The table holds calculated work function and mean nearest-neighbour distance. It covers 9 films with (10-11) faces. The calculations used PBEsol in the unnamed plane-wave code.

| crystal | crystal structure | film | work function (eV) | mean nearest-neighbour distance (Å) |
|---|---|---|---|---|
| Ag4Au2Pd21(10-11) | – | 11 Å, Au at the surface | 5.2 | 2.6942 |
| Zr3O2(10-11) | R-3c | 13.8 Å | 2.9 | 2.1915 |
| Mg3Al2B10(10-11) | – | 11 Å, Al at the surface | 4.4 | 1.9360 |
| Sn4As3(10-11) | R-3m | 3.5 Å | 4.4 | 2.6693 |
| ThCu2(10-11) | P6/mmm | 10.1 Å | 3.2 | 2.6137 |
| VB2(10-11) | P6/mmm | 15.6 Å | 4.8 | 1.8846 |
| AlAu4(10-11) | R-3m | 7.7 Å | 4.9 | 2.6372 |
| Ti9Se2O7(10-11) | – | 7 Å, Se at the surface | 4.5 | 2.0242 |
| BaSi2(10-11) | P6/mmm | 11.6 Å | 3.2 | 2.6859 |

No consistent relation between the work function and the mean nearest-neighbour distance appears in this set. The largest work function belongs to Ag4Au2Pd21(10-11), at 5.2 eV. The smallest work function belongs to Zr3O2(10-11), at 2.9 eV.